This table covers 9 bromine vacancies. For each crystal it gives defect formation energy and gap between filled and empty levels. The values come from PBE calculations run in VASP 6.6.1.

```
crystal   crystal structure                                                                  defect  defect formation energy (eV)  gap between filled and empty levels (eV)
LiBr              rock salt                                            Br vacancy, cell of 53 atoms                           0.9                                     0.546
Li4BrCl3               Cmmm                                            Br vacancy, cell of 31 atoms                           4.0                                     0.616
CdBr2                     –                                     Br vacancy, sheet, cell of 35 atoms                           2.9                                     0.182
Ag2BrCl                R-3m  Br vacancy, −1.5% biaxial strain in the (0001) plane, cell of 27 atoms                           2.4                                     0.000
BeBr2                P3_121                                            Br vacancy, cell of 26 atoms                           2.6                                     0.727
PbSbBrO2               I4mm                                            Br vacancy, cell of 24 atoms                           2.4                                     0.000
NaBr              rock salt                                            Br vacancy, cell of 31 atoms                           0.9                                     0.000
TaAsBr                    –                                     Br vacancy, sheet, cell of 35 atoms                           1.1                                     0.000
CaBr2                     –                                     Br vacancy, sheet, cell of 35 atoms                           4.1                                     0.961
```

Crystals with a higher defect formation energy mostly have a larger gap between filled and empty levels as well. Compare the Br vacancy in Ag2BrCl with the Br vacancy in LiBr. The defect formation energy is 2.4 eV for the Br vacancy in Ag2BrCl and 0.9 eV for the Br vacancy in LiBr, so it is higher for the Br vacancy in Ag2BrCl. The gap between filled and empty levels is 0.000 eV for the Br vacancy in Ag2BrCl and 0.546 eV for the Br vacancy in LiBr, which is smaller for the Br vacancy in Ag2BrCl.

The defects considered here are neutral. Atoms removed or added are exchanged with the pure elements.